Values of Fermi velocity and maximum atomic spin moment in a set of crystals that contain cobalt

For 13 crystals that contain cobalt, the Fermi velocity and maximum atomic spin moment were calculated with WC using GPAW, and the results are collected below. The geometries come from a prior relaxation with PBEsol. The mean atomic mass was obtained from the formula of each crystal, not calculated.

| crystal | structure | mean atomic mass (u) | mean Fermi velocity (×10⁵ m/s) | max. spin moment of an atom (μB) |
|---|---|---|---|---|
| CoNiSi2 | Pmm2 | 43.4 | 3.80 | 0.293 |
| AlCoNi | P3m1 | 48.2 | 2.12 | 1.068 |
| MnCoS | half-Heusler | 48.6 | 2.50 | 3.207 |
| AlCo2Ni | Pmmm | 50.9 | 2.06 | 1.036 |
| CoNiCu | Imm2 | 60.4 | 2.35 | 1.630 |
| Co3Pd | Cu3Au type | 70.8 | 3.24 | 1.772 |
| VCo2Sn | Heusler | 71.9 | 1.53 | 1.008 |
| CoNiRu | I4mm | 72.9 | 2.92 | 0.760 |
| AlCoNiIr | Pmmm | 84.2 | 2.51 | 0.998 |
| CoCuAg2 | Pmm2 | 84.6 | 2.73 | 1.604 |
| AlCo2Pt | Pmmm | 85.0 | 2.36 | 1.114 |
| Co3Ir | P-6m2 | 92.3 | 2.60 | 1.695 |
| HfCo2Sn | Heusler | 103.8 | 3.25 | 1.011 |

Of all entries, MnCoS has the largest maximum atomic spin moment, at 3.207 μB, and CoNiSi2 the smallest maximum atomic spin moment, at 0.293 μB. Compared across the table, Fermi velocity and maximum atomic spin moment follow no evident pattern. Averaged over the 6 crystals that contain nickel, the maximum atomic spin moment is 0.964 μB, against 1.630 μB for the rest.